Using the unnamed code and PBEsol, we calculated the electron mean free path at 300 K and electron–phonon coupling constant for 14 crystals of space group P6/mmm, and the table shows the results.

```
crystal   electron mean free path at 300 K (nm)  electron–phonon coupling λ
TiB2                                         41                       0.114
LuB2                                         12                       0.356
LaPt5                                         5                       0.429
Ni3AuSn2                                     16                       0.165
TaB2                                          7                       0.865
TiCu2                                         4                       0.516
ScB2                                         14                       0.303
InNi3Sn2                                     20                       0.144
HfB2                                         49                       0.124
Nb4Al3                                        2                       0.881
AlB2                                         29                       0.430
ZrB2                                         51                       0.115
BaAu2                                        12                       0.308
SrGa2                                         7                       0.380
```

- No crystal in the table exceeds the electron–phonon coupling constant of Nb4Al3, at 0.881, and none falls below that of TiB2, at 0.114.
- A longer electron mean free path at 300 K mostly comes with a smaller electron–phonon coupling constant.
- The trend does not hold for AlB2 and BaAu2. With 29 nm against 12 nm, AlB2 is the one whose electron mean free path at 300 K is longer, but its electron–phonon coupling constant is larger (0.430 against 0.308).
- In TiB2 0.114, ZrB2 0.115, HfB2 0.124, one element moves down its group while the rest stay the same, and each step raises the electron–phonon coupling constant.